Calculated density, transverse speed of sound and Poisson's ratio of crystals that contain molybdenum

This table covers 14 crystals that contain molybdenum. For each crystal it gives the density, transverse speed of sound and Poisson's ratio. The values come from calculations with EAM in LAMMPS.

```
crystal,structure,density (g/cm³),transverse speed of sound (km/s),Poisson's ratio
W6Mo,R-3,17.932,2.933,0.282
TaW2Mo,C2/c,16.452,2.731,0.300
Ta3Mo,Fm-3m,15.346,2.234,0.333
WMo,Cmme,14.721,3.093,0.291
Ta5Mo3,R32,14.270,2.399,0.330
TaMo,CsCl type,13.747,2.511,0.324
Ta5CoMo4,P4/mmm,13.716,2.391,0.330
TaWMo3,Cm,13.468,2.947,0.306
TaMo3,Fm-3m,12.093,2.995,0.315
AgMo,CsCl type,10.301,2.764,0.339
AgMo3,Pm-3n,9.911,3.385,0.302
NiMo3,Fm-3m,9.674,3.161,0.285
CoMo3,P4/mmm,9.672,3.191,0.289
Ti2Mo5,C2/m,8.490,3.368,0.293
```

As a rule, a higher transverse speed of sound goes with a lower Poisson's ratio in this table. Compare AgMo3 with W6Mo. AgMo3 has a transverse speed of sound of 3.385 km/s, W6Mo one of 2.933 km/s. Still, AgMo3 has a higher Poisson's ratio, with 0.302 against 0.282.